Band gap and effective electron mass of crystals that contain oxygen

The following table collects band gap and effective electron mass for 7 crystals that contain oxygen. These are calculated values, obtained with rev-vdW-DF2 using VASP 6.6.1. The crystal structures were relaxed beforehand with PBE, a different method from the one used for these values. We should keep in mind that the mean atomic mass is taken from the formula. It is not a calculated result.

```
crystal,mean atomic mass (u),band gap (eV),electron mass (mₑ)
ZrTiO4 (P4/nbm),34,2.9,3.1
SiGeC2O8 (P1),21,4.1,0.9
BaZrAl2O6 (R32),38,3.0,0.9
GeCO4 (Cc),25,3.2,0.8
BaSrZrTiO6 (Pm),46,2.2,0.7
NbAlPb2O6 (I4mm),63,2.6,0.6
K2SiO3 (C2/c),26,2.6,0.5
```

The band gap and the mean atomic mass tend to move in opposite directions: where the band gap is larger, the mean atomic mass is mostly lower. An exception is BaZrAl2O6. Its band gap (3.0 eV) is larger than that of K2SiO3 (2.6 eV), while its mean atomic mass (38 u) is higher than that of K2SiO3 (26 u). The band gap of SiGeC2O8, 4.1 eV, is the largest in the table, while that of BaSrZrTiO6, 2.2 eV, is the smallest.